**Results for crystals that contain arsenic: volume per atom, density and band gap**

Listed are 10 crystals that contain arsenic with their volume per atom, density and band gap, as calculated in VASP with SG4.

| crystal | volume per atom (Å³) | density (g/cm³) | band gap (eV) |
|---|---|---|---|
| AlAs (zinc blende) | 22.7 | 3.721 | 1.234 |
| GaAs (zinc blende) | 22.6 | 5.325 | 0.508 |
| InAs (zinc blende) | 28.1 | 5.596 | 0.000 |
| BiAs3Te3 (Cm) | 26.5 | 7.296 | 0.000 |
| MgGa2SiAs4 (Aem2) | 22.9 | 4.449 | 0.246 |
| Bi3As5Te6 (Pm) | 27.7 | 7.564 | 0.000 |
| MgGa2SiAs4 (I-42m) | 22.9 | 4.450 | 0.731 |
| CdPbAsP (I2_12_12_1) | 27.8 | 6.347 | 0.000 |
| AlGaAsP (R3m) | 21.3 | 3.940 | 1.196 |
| CuAgSi4As6 (Cm) | 21.1 | 4.807 | 0.000 |

Where the density was higher, the band gap was mostly smaller. Against this tendency, GaAs had a higher density than MgGa2SiAs4 (Aem2) (5.325 g/cm³ and 4.449 g/cm³) but a larger band gap (0.508 eV and 0.246 eV). The 4 crystals that contain gallium had a mean band gap of 0.670 eV, the others one of 0.206 eV.